In the following table, 8 crystals of two elements are compared by their minimum optical phonon frequency, formation energy and c-axis product of resistivity and mean free path, as calculated with PBE in VASP 6.6.1.

| crystal | min. optical phonon at Γ (cm⁻¹) | formation energy (eV/atom) | c-axis product of resistivity and mean free path (×10⁻¹⁶ Ω m²) |
|---|---|---|---|
| BaSi2 (CdI2 type) | 135.9 | −0.3681 | 30.013 |
| NbGa3 (I4/mmm) | 85.5 | −0.3034 | 35.174 |
| AlAg (R-3m) | 122.4 | −0.0474 | 10.843 |
| WN (WC type) | 448.3 | −0.0840 | 4.983 |
| CuSn (NiAs type) | 104.8 | −0.0294 | 10.190 |
| Zr2Cd (I4/mmm) | 95.1 | −0.1227 | 17.377 |
| Ga3Ag2 (P-3m1) | 42.9 | 0.0523 | 8.337 |
| HgBi2 (P6/mmm) | 11.2 | 0.0512 | 8.934 |

Of the crystals listed, NbGa3 has the largest c-axis product of resistivity and mean free path, at 35.174 ×10⁻¹⁶ Ω m², and WN has the smallest, at 4.983 ×10⁻¹⁶ Ω m². As a rule, though with some exceptions, the formation energy is lower for crystals whose c-axis product of resistivity and mean free path is larger. The tendency does not hold for CuSn and WN: CuSn has the larger c-axis product of resistivity and mean free path of the two, 10.190 ×10⁻¹⁶ Ω m² against 4.983 ×10⁻¹⁶ Ω m², but its formation energy, −0.0294 eV/atom, is higher than that of WN, −0.0840 eV/atom.